The density of states near the Fermi level and work function of films that contain silicon from calculation

The table lists the density of states near the Fermi level and work function of 17 films that contain silicon. All values were calculated with PBE in CP2K. The calculations used structures relaxed earlier with LDA.

```
crystal,crystal structure,film,DOS within 0.2 eV of the Fermi level (states/eV per atom),work function (eV)
CoSi2(111),fluorite,15.3 Å,0.45,5.1
Co2PdSi6(10-11),P-3m1,6.2 Å,0.35,5.0
Si4GeC(010),Imm2,3.6 Å,0.37,4.7
NiPdSi2(010),P2_1/m,10.1 Å,0.36,4.7
Ni2SiGe(001),P2_1,9.1 Å,0.30,4.6
Pt2SiGe(010),Pmc2_1,11.9 Å,0.42,4.6
MoSi2(001),I4/mmm,15.6 Å,0.23,4.5
CoNiSiGe(010),Pmc2_1,11.5 Å,0.36,4.4
WSiGe(010),Cmmm,11.9 Å,0.43,4.4
MoSiGe(110),I4mm,9.1 Å,0.52,4.4
TaSi2(0001),P6_222,6.5 Å,0.78,4.3
HfTiSi3Ge(100),C2,4.3 Å,0.52,4.2
TiSi2(001),Fddd,4.2 Å,0.75,4.0
ZrTiSi4(001),–,"8 Å, Zr at the surface",0.54,3.5
La2NiSi3(11-20),P-6m2,6.0 Å,0.90,3.4
Ti4Si3C(001),–,"10 Å, C at the surface",0.69,3.2
HfSi(100),Pnma,17.0 Å,0.43,2.7
```

Where the work function is larger, the density of states near the Fermi level is mostly lower. An exception appears with CoSi2(111) and MoSi2(001). With 5.1 eV, CoSi2(111) has the larger work function, while MoSi2(001) has 4.5 eV. The density of states near the Fermi level of CoSi2(111), 0.45 states/eV per atom, is higher than the 0.23 states/eV per atom of MoSi2(001). La2NiSi3(11-20) has the highest density of states near the Fermi level of the table, 0.90 states/eV per atom. MoSi2(001) has the lowest, 0.23 states/eV per atom. The 4 crystals that contain titanium have a mean density of states near the Fermi level of 0.62 states/eV per atom. The others have a mean of 0.45 states/eV per atom.